Defect formation energy, maximum shift of a host atom and outward shift of the neighbours of scandium vacancies

The 10 scandium vacancies in the following table were each treated with r2SCAN in VASP, and the table shows the calculated defect formation energy, maximum shift of a host atom and outward shift of the neighbours.

```
crystal     crystal structure                                      defect  defect formation energy (eV)  max. shift of a host atom (Å)  mean outward shift of neighbours (Å)
Sc3AlN4                  C2/m  Sc vacancy (site 2 of 3), cell of 47 atoms                          9.74                          0.143                                 0.113
ScAl2InN4                P3m1                Sc vacancy, cell of 31 atoms                          9.69                          0.209                                 0.130
ScInO3                    R-3                Sc vacancy, cell of 39 atoms                         14.24                          0.289                                 0.216
ScInN2                 Pmc2_1                Sc vacancy, cell of 31 atoms                         10.17                          0.632                                 0.350
Sc2Si2O7                 C2/m                Sc vacancy, cell of 32 atoms                         15.14                          0.738                                 0.410
YScAlInN4                P2/m                Sc vacancy, cell of 31 atoms                          9.11                          0.140                                 0.115
Sc3AlIn2N6               P4mm  Sc vacancy (site 2 of 3), cell of 47 atoms                          8.90                          0.234                                 0.150
ScAg                CsCl type                Sc vacancy, cell of 31 atoms                          2.09                          0.100                                 0.093
MgSc7                   P-6m2  Sc vacancy (site 3 of 3), cell of 23 atoms                          1.97                          0.161                                 0.047
ScNiSb           half-Heusler                Sc vacancy, cell of 23 atoms                          4.02                          0.046                                 0.018
```

The outward shift of the neighbours and the maximum shift of a host atom broadly move together. A crystal with a larger outward shift of the neighbours will usually have a larger maximum shift of a host atom, though not always. The Sc vacancy in YScAlInN4 and the Sc vacancy in MgSc7 go against this tendency. The outward shift of the neighbours is larger for the Sc vacancy in YScAlInN4 (0.115 Å) than for the Sc vacancy in MgSc7 (0.047 Å), whereas the maximum shift of a host atom of the Sc vacancy in YScAlInN4, 0.140 Å, is smaller than that of the Sc vacancy in MgSc7, 0.161 Å.